For a first look at crystals of space group Cmc2_1, the table shows the density and volume per atom of 14 of them, as calculated with PET-OMat-S+D3(BJ) in UPET. One column is different from the rest: the mean atomic mass follows from the formula and is not a calculated result.

```
crystal   density (g/cm³)  volume per atom (Å³)  mean atomic mass (u)
AuSi2N3              7.34                11.124                 49.19
ZrGeTe4              6.61                28.228                112.38
MgZrTiO5             4.05                12.479                 30.42
La2Ti2O7             5.79                12.654                 44.14
HgI2                 6.46                38.940                151.46
ScHO2                3.08                10.508                 19.49
Si2N2O               2.80                11.876                 20.04
GaIn2As3             5.46                26.552                 87.35
HgCl2                5.21                28.860                 90.50
HfSi2C3              6.39                11.723                 45.12
HgBr2                6.14                32.513                120.13
Cd2HgS3              5.67                25.468                 86.93
Ge2N2O               4.56                13.797                 37.85
GaIn2N3              6.66                14.180                 56.90
```

There is a tendency here: a larger volume per atom usually goes along with a higher mean atomic mass. Here is one case that does not fit: the volume per atom is 12.479 Å³ for MgZrTiO5 and 11.124 Å³ for AuSi2N3, while the mean atomic mass is 30.42 u for MgZrTiO5 and 49.19 u for AuSi2N3, so MgZrTiO5 has the lower mean atomic mass of the two.

We find the same kind of exception for Ge2N2O and HfSi2C3. With 13.797 Å³, Ge2N2O has the larger volume per atom, while HfSi2C3 has 11.723 Å³. The mean atomic mass of Ge2N2O, however, is lower: 37.85 u against 45.12 u for HfSi2C3. The largest volume per atom belongs to HgI2 (38.940 Å³), and the smallest to ScHO2 (10.508 Å³). If you take only the 4 crystals that contain mercury, their volume per atom averages 31.445 Å³, compared with 15.312 Å³ for the rest.